Maximum shift of a host atom and defect formation energy of point defects in crystals that contain zinc

The table holds 14 point defects in crystals that contain zinc. It lists their maximum shift of a host atom and defect formation energy. SevenNet was used to compute these with SevenNet-0+D3(BJ).

| crystal | crystal structure | defect | max. shift of a host atom (Å) | defect formation energy (eV) |
|---|---|---|---|---|
| MgZn2Sn3O6 | Pm | O interstitial, cell of 25 atoms | 1.7 | −2.9 |
| ZnAl2S4 | spinel | F interstitial, cell of 29 atoms | 0.1 | −1.2 |
| ZnIn2S4 | spinel | In-on-Zn antisite, cell of 28 atoms | 0.1 | 0.5 |
| Zn5Te3Se2 | R3m | Zn vacancy (site 1 of 5), cell of 29 atoms | 0.4 | 2.0 |
| ZnCdSe2 | Pmc2_1 | Cd vacancy, cell of 31 atoms | 0.3 | 2.2 |
| ZnGeN2 | R-3m | Ge-on-Zn antisite, cell of 28 atoms | 0.1 | 2.4 |
| ZnH2O2 | – | O vacancy, sheet, cell of 34 atoms | 1.2 | 3.6 |
| Zn4CdS5 | R3m | Zn vacancy (site 1 of 4), cell of 29 atoms | 0.3 | 3.7 |
| MgZnSeS | P3m1 | Mg vacancy (next to 1 S and 3 Se), cell of 47 atoms | 0.3 | 4.2 |
| Sc3Zn2InO8 | Cm | O vacancy (site 5 of 8), cell of 27 atoms | 0.4 | 4.6 |
| InGaZnO4 | R3m | O vacancy (next to 3 In and 1 Zn), cell of 27 atoms | 0.4 | 4.8 |
| SrZnSbF | P4/nmm | F vacancy, cell of 31 atoms | 0.2 | 5.4 |
| Zn3CdO4 | P3m1 | Zn vacancy (site 1 of 3), cell of 31 atoms | 0.2 | 5.7 |
| Zn2AlGa3O8 | R-3m | O vacancy (next to 1 Al, 2 Ga and 1 Zn), cell of 27 atoms | 0.4 | 5.9 |

The O vacancy in Zn2AlGa3O8 has the highest defect formation energy in the table, at 5.9 eV. The O interstitial in MgZn2Sn3O6 has the lowest, at −2.9 eV. The defect formation energy and the maximum shift of a host atom seem unrelated in this set. Each defect is neutral. Its energy assumes that atoms come from or go to the pure elements.